## Crystals that contain nitrogen and their density and mean nearest-neighbour distance

In this section I turn to 10 crystals that contain nitrogen. Their density and mean nearest-neighbour distance, as listed below, come from calculations with optB88-vdW that I carried out in VASP. The mean atomic mass is derived from the formula of each crystal and not from the calculations.

| crystal | structure | mean atomic mass (u) | density (g/cm³) | mean nearest-neighbour distance (Å) |
|---|---|---|---|---|
| HfN | rock salt | 96 | 13.73 | 2.2662 |
| TaWN2 | P3m1 | 98 | 12.97 | 1.9807 |
| Zr2HfN3 | I4/mmm | 67 | 9.31 | 2.2594 |
| VMoN2 | P312 | 44 | 7.70 | 2.1047 |
| ZrN | rock salt | 53 | 7.20 | 2.2979 |
| NbVN2 | P-6m2 | 43 | 7.16 | 2.1360 |
| Zr4TiN5 | R-3m | 48 | 6.89 | 2.2560 |
| InN | wurtzite | 64 | 6.69 | 2.1797 |
| Ti2CN | P4/mmm | 30 | 5.13 | 2.1428 |
| GaBAsN | Amm2 | 42 | 4.17 | 1.6865 |

Of the crystals in the table, HfN has the highest density, 13.73 g/cm³, and GaBAsN the lowest, 4.17 g/cm³. By and large, mean atomic mass and density move in the same direction in this table. Consider InN and VMoN2. The mean atomic mass is 64 u for InN and 44 u for VMoN2, so InN has the higher mean atomic mass. Its density, however, is lower: 6.69 g/cm³, as against 7.70 g/cm³. One might expect InN, with its heavier atoms, to be denser than VMoN2. It is not, because each atom in InN occupies 15.99 Å³, compared with 9.43 Å³ in VMoN2, and this extra volume more than offsets the extra mass.